Calculated density of states near the Fermi level, energy above the bulk, layer spacing and work function for sheets that contain niobium

Using VASP with PBE+D3(BJ), the density of states near the Fermi level, energy above the bulk, layer spacing and work function were calculated for 12 sheets that contain niobium. The table below shows what came out.

| crystal | form | DOS within 0.2 eV of the Fermi level (states/eV per atom) | energy above the bulk (J/m²) | layer spacing (Å) | work function (eV) |
|---|---|---|---|---|---|
| NbSnTe2Se2 | 2 layers | 0.4 | 0.5 | 6.2366 | 5.14 |
| TaNbO4 | 2 layers | 0.5 | 0.5 | 4.9311 | 6.88 |
| ZrHfNbTe6 | 2 layers | 0.5 | 0.6 | 6.5947 | 4.67 |
| Nb5S8 | 2 layers | 0.3 | 0.7 | 12.2002 | 5.97 |
| NbSn2Se6 | 2 layers | 0.2 | 0.4 | 5.9912 | 5.39 |
| Nb3Cl8 | 3 layers | 0.5 | 0.3 | 6.1311 | 4.58 |
| ScNbSe2S2 | 2 layers | 0.2 | 0.4 | 6.0894 | 5.76 |
| NbMoSe2S2 | 2 layers | 0.5 | 0.6 | 6.0734 | 5.68 |
| NbO2 | 4 layers | 0.7 | 0.5 | 4.7798 | 7.08 |
| ScNbS4 | 2 layers | 0.1 | 0.5 | 5.6098 | 6.09 |
| NbSbTe4 | 2 layers | 0.5 | 0.5 | 7.2696 | 4.37 |
| HfNbSe4 | 2 layers | 0.4 | 0.6 | 6.0798 | 5.00 |

There is a tendency in the table: where the layer spacing is larger, the work function is usually smaller. It is a tendency, not a strict law, so some crystals may not follow it. Nb5S8 does not follow this pattern. Its layer spacing of 12.2002 Å is larger than the 6.0798 Å of HfNbSe4, yet its work function, 5.97 eV, is larger than that of HfNbSe4 (5.00 eV). Among these crystals, the layer spacing is largest for Nb5S8, where it reaches 12.2002 Å. It is smallest for NbO2, at 4.7798 Å. Nb3Cl8 and ScNbSe2S2 have nearly the same layer spacing, 6.1311 Å and 6.0894 Å, but their work function differs clearly: 4.58 eV against 5.76 eV.